### Table of band gaps for crystals of space group P2_1/c

We computed the band gaps of 7 crystals of space group P2_1/c at the PBE level in ABINIT 10.8.3, and the table gathers the values. The mean atomic mass is not produced by the calculations but is fixed by the formula.

\begin{tabular}{lrr}
\hline
crystal & band gap (eV) & mean atomic mass (u) \\
\hline
HfSnS4 & 0.231 & 70.9 \\
TaNO & 1.965 & 70.3 \\
YNbO4 & 2.184 & 41.0 \\
SiGeO4 & 2.800 & 27.5 \\
Mg3As2O8 & 3.682 & 27.0 \\
Mg3N2O8 & 5.128 & 17.6 \\
Mg3P2O8 & 5.170 & 20.2 \\
\hline
\end{tabular}

- Looking at the band gap, the largest value belongs to Mg3P2O8 (5.170 eV) and the smallest to HfSnS4 (0.231 eV).
- The mean atomic mass and the band gap largely run against each other here: a higher mean atomic mass usually comes with a smaller band gap.
- One departure concerns Mg3P2O8 and Mg3N2O8. With 20.2 u, Mg3P2O8 has a higher mean atomic mass than Mg3N2O8 with 17.6 u, but its band gap is larger: 5.170 eV compared with 5.128 eV.